**Mean nearest-neighbour distance and surface energy of films with (111) faces**

The table gives calculated mean nearest-neighbour distance and surface energy for 7 films with (111) faces. The calculations were done in UPET at the PET-OMat-S level.

```
crystal       crystal structure    film  mean nearest-neighbour distance (Å)  surface energy (J/m²)
PdPt3(111)           Cu3Au type  11.4 Å                               2.7796                   1.46
ZrIr3(111)           Cu3Au type   6.9 Å                               2.7505                   2.19
Cs2ZrI6(111)              Fm-3m  20.0 Å                               3.1673                   0.02
Ti(111)                     fcc   4.7 Å                               2.7158                   1.55
Ag3Pd(111)           Cu3Au type   9.4 Å                               2.8529                   0.85
AgSn2(111)             fluorite  11.8 Å                               2.9050                   0.34
TiCo3(111)           Cu3Au type   8.2 Å                               2.4935                   2.25
```

When we compare the mean nearest-neighbour distance with the surface energy, we see that a larger mean nearest-neighbour distance usually comes with a lower surface energy. This does not hold for ZrIr3(111) and Ti(111), though: the mean nearest-neighbour distance of ZrIr3(111) is larger (2.7505 Å compared with 2.7158 Å), yet its surface energy is higher than that of Ti(111) (2.19 J/m² compared with 1.55 J/m²). The surface energy ranges from 0.02 J/m² for Cs2ZrI6(111) up to 2.25 J/m² for TiCo3(111).